Computed densities of states at the Fermi level of selected crystals of four elements

Calculations with PBEsol in GPAW 26.7.0 were carried out for 8 crystals of four elements, and the resulting densities of states at the Fermi level are collected below. The column of mean atomic mass is derived from the chemical formula alone.

```
crystal      structure  mean atomic mass (u)  DOS at the Fermi level (states/eV per atom)
Co3W3SiGe2         P-6                   100                                        0.979
Ta3Ni3SiGe2        P-6                    99                                        0.853
FeRuBi2O6           R3                    67                                        0.505
TiWCN            P-3m1                    64                                        0.709
TiTaAl4Ni2        Pmm2                    57                                        0.658
LaFe2BiO6           R3                    56                                        0.485
Si5Ge2Sn2C        Imm2                    54                                        0.127
AlFe2BiO6           R3                    44                                        0.534
```

Of the crystals listed, Co3W3SiGe2 has the highest density of states at the Fermi level, at 0.979 states/eV per atom, and Si5Ge2Sn2C the lowest, at 0.127 states/eV per atom. Crystals with a higher mean atomic mass tend to have a higher density of states at the Fermi level as well, though not without exceptions. An exception is seen for FeRuBi2O6 and TiTaAl4Ni2: FeRuBi2O6 has the higher mean atomic mass of the two (67 u against 57 u), yet its density of states at the Fermi level is lower (0.505 states/eV per atom against 0.658 states/eV per atom). Another exception is given by LaFe2BiO6 and AlFe2BiO6. Although LaFe2BiO6 has a higher mean atomic mass than AlFe2BiO6, 56 u versus 44 u, a density of states at the Fermi level of 0.485 states/eV per atom is computed for it, which is lower than the 0.534 states/eV per atom of AlFe2BiO6. Calculations of this kind do not show whether all of these crystals can be made, and some of them exist only on paper.